Computed Fermi velocity, formation energy and lattice parameter a for crystals of space group Immm that contain silicon

Below are the calculated Fermi velocity, formation energy and lattice parameter a of 6 crystals of space group Immm that contain silicon. All values come from r2SCAN calculations in the unnamed code.

```
crystal  mean Fermi velocity (×10⁵ m/s)  formation energy (eV/atom)   a (Å)
NbWSi2                              7.2                      -0.028  3.4264
TaNbSi2                             8.0                      -0.277  3.5598
HfSi2                               6.5                      -0.288  3.1247
HfNbSi2                             6.5                      -0.416  3.6975
ZrNbSi2                             6.3                      -0.448  3.7317
TiNbSi2                             5.6                      -0.461  3.5676
```

Of the crystals listed, TaNbSi2 has the highest Fermi velocity (8.0 ×10⁵ m/s) and TiNbSi2 the lowest (5.6 ×10⁵ m/s). The Fermi velocity and the formation energy tend to rise together: a higher Fermi velocity usually comes with a higher formation energy.

The tendency fails for TaNbSi2 and NbWSi2. Although TaNbSi2 has the higher Fermi velocity, 8.0 ×10⁵ m/s against 7.2 ×10⁵ m/s, its formation energy of -0.277 eV/atom is lower than the -0.028 eV/atom of NbWSi2. The series TiNbSi2 5.6 ×10⁵ m/s, ZrNbSi2 6.3 ×10⁵ m/s, HfNbSi2 6.5 ×10⁵ m/s differs in one element only, taken down its group, and the Fermi velocity increases throughout.